Table of maximum atomic spin moment and gap between filled and empty levels for point defects in crystals that contain nitrogen

Calculations with BEEF-vdW in VASP yield the maximum atomic spin moment and gap between filled and empty levels of the 6 point defects in crystals that contain nitrogen in the table. All structures used here had previously been relaxed with r2SCAN.

| crystal | crystal structure | defect | max. spin moment of an atom (μB) | gap between filled and empty levels (eV) |
|---|---|---|---|---|
| Si3Sn3N8 | C2 | Ga-doped, cell of 28 atoms | 0.120 | 0.000 |
| CuPN2 | I-42d | Sn-doped, cell of 40 atoms | 0.095 | 0.000 |
| ZnAlNO | Pmc2_1 | As-doped, cell of 32 atoms | 0.280 | 0.066 |
| Mg2PN3 | Cmc2_1 | In-doped, cell of 48 atoms | 0.252 | 0.105 |
| AlN | rock salt | Fe-doped, cell of 32 atoms | 3.791 | 0.160 |
| Mg3BN3 | P4/mmm | B interstitial, cell of 57 atoms | 0.067 | 0.334 |

No clear relation between gap between filled and empty levels and maximum atomic spin moment emerges from the table. Of the crystals listed, Fe-doped AlN has the largest maximum atomic spin moment, at 3.791 μB, and the B interstitial in Mg3BN3 the smallest maximum atomic spin moment, at 0.067 μB.